Calculations with the unnamed code at the PBE level have now been completed for 11 point defects in crystals that contain silicon, and the table gives their change in volume per atom and distance to the site's neighbours.

\begin{tabular}{lrrrr}
\hline
crystal & crystal structure & defect & change in volume (\%) & mean distance to neighbours (Å) \\
\hline
SiO2 & P1 & B-doped, cell of 48 atoms & -2.461 & 1.47 \\
SnGeSiC & R3m & N-doped, cell of 28 atoms & 0.548 & 1.83 \\
Si2GeSnC2 & P3m1 & B-doped, cell of 36 atoms & 0.467 & 1.96 \\
VSiC2 & P3m1 & Ga-doped, cell of 32 atoms & 1.111 & 2.03 \\
ZnSiN2 & P3m1 & O-doped, cell of 36 atoms & 1.641 & 2.04 \\
WSiC2 & P3m1 & 16.7\% Sc & 1.956 & 2.15 \\
MgZnSi2N4 & P2\_1 & S-doped, cell of 32 atoms & 5.053 & 2.22 \\
Si9Sn5 & R3m & B-doped, cell of 42 atoms & -2.088 & 2.24 \\
V5SiB2 & I4/mcm & Nb-doped, cell of 32 atoms & 1.502 & 2.33 \\
Si10GeC & Cm & P-doped, cell of 36 atoms & -0.523 & 2.38 \\
Si3Sn & C2/m & As-doped, cell of 32 atoms & -1.291 & 2.55 \\
\hline
\end{tabular}

The largest change in volume per atom in the table belongs to S-doped MgZnSi2N4, at 5.053 %, and the smallest to B-doped SiO2, at −2.461 %. In this table, change in volume per atom and distance to the site's neighbours show no clear relation to each other.